All values in the table are calculated results: the density, Young's modulus and maximum zone-centre phonon frequency without LO shift of 9 crystals of space group Cm, obtained with GFN1-xTB in tblite 0.8.0.

| crystal | density (g/cm³) | Young's modulus (GPa) | max. phonon at Γ, no LO shift (cm⁻¹) |
|---|---|---|---|
| AlGa5As6 | 4.83 | 74 | 322.31 |
| In4AsP3 | 4.84 | 60 | 341.49 |
| Si5Ge8Sn3 | 4.53 | 85 | 357.69 |
| Ge3Sn2 | 5.53 | 69 | 263.62 |
| In7As2P3N2 | 5.43 | 47 | 416.16 |
| Al3Ga2InP6 | 3.22 | 92 | 403.06 |
| Al5GaSbP5 | 3.02 | 90 | 418.81 |
| Al5GaP5N | 2.58 | 95 | 428.48 |
| Si3Ge7 | 4.18 | 95 | 422.82 |

The highest density we found belongs to Ge3Sn2, at 5.53 g/cm³. The lowest belongs to Al5GaP5N, at 2.58 g/cm³. In general, the density goes down as the Young's modulus goes up, although not in every case. One case that goes against this is Si3Ge7 compared with Al5GaSbP5. With a Young's modulus of 95 GPa against 90 GPa, Si3Ge7 has the higher Young's modulus, but its density of 4.18 g/cm³ is higher than the 3.02 g/cm³ of Al5GaSbP5.